Crystals that contain nitrogen: formation energies

Here we list formation energies for 7 crystals that contain nitrogen. The calculations used PBEsol and were run in Quantum ESPRESSO 7.5. Unlike the other values, the mean atomic mass does not come from the calculations. It is fixed by the formula.

| crystal | structure | formation energy (eV/atom) | mean atomic mass (u) |
|---|---|---|---|
| ZrHfSiN3 | I4mm | -1.247 | 56.6 |
| HfNb4VN6 | P3m1 | -1.312 | 57.1 |
| GaIn2N3 | Pm | -0.180 | 56.9 |
| RuW3N4 | P3m1 | -0.095 | 88.6 |
| Al2GaBP3N | Amm2 | -0.469 | 30.2 |
| ScInB2N4 | P3m1 | -0.392 | 29.7 |
| Nb4AlN3 | P6_3/mmc | -1.011 | 55.1 |

- The highest formation energy belongs to RuW3N4 (-0.095 eV/atom). The lowest formation energy belongs to HfNb4VN6 (-1.312 eV/atom).
- In this table, the mean atomic mass says little about the formation energy.
- ZrHfSiN3 and GaIn2N3 are close in mean atomic mass, with 56.6 u and 56.9 u. Still, their values of formation energy are far apart, -1.247 eV/atom and -0.180 eV/atom.